### Band gaps for crystals of space group P321 that contain oxygen

Using PBE as implemented in CP2K, the band gaps were calculated for 10 crystals of space group P321 that contain oxygen. The results are shown below. The structures were not relaxed with the same method: that step was done earlier with PBEsol. Keep in mind that the mean atomic mass needs no calculation of this kind, since the formula alone fixes it.

| crystal | band gap (eV) | mean atomic mass (u) |
|---|---|---|
| ZrSiO4 | 4.6 | 30.55 |
| Ba3TaGa3Si2O14 | 4.0 | 47.06 |
| SiGeO4 | 3.8 | 27.45 |
| Ba3NbGa3Si2O14 | 3.6 | 43.23 |
| SnSiO4 | 2.3 | 35.13 |
| Ba3VGa3Si2O14 | 2.0 | 41.40 |
| Zr3Hf3O2 | 0.0 | 105.14 |
| HfTiO2 | 0.0 | 64.59 |
| HfSnO2 | 0.0 | 82.30 |
| ZrHfO2 | 0.0 | 75.43 |

Crystals with a larger band gap mostly have a lower mean atomic mass. Not every pair follows this. Although Ba3TaGa3Si2O14 has a larger band gap than SnSiO4 (4.0 eV against 2.3 eV), its mean atomic mass is higher (47.06 u against 35.13 u).

A mean band gap of 3.4 eV is found for the 6 crystals that contain silicon, and one of 0.0 eV for the rest. The band gap increases steadily down the group: Ba3VGa3Si2O14 2.0 eV, Ba3NbGa3Si2O14 3.6 eV, Ba3TaGa3Si2O14 4.0 eV.

As a rule, PBE underestimates band gaps compared with measurement.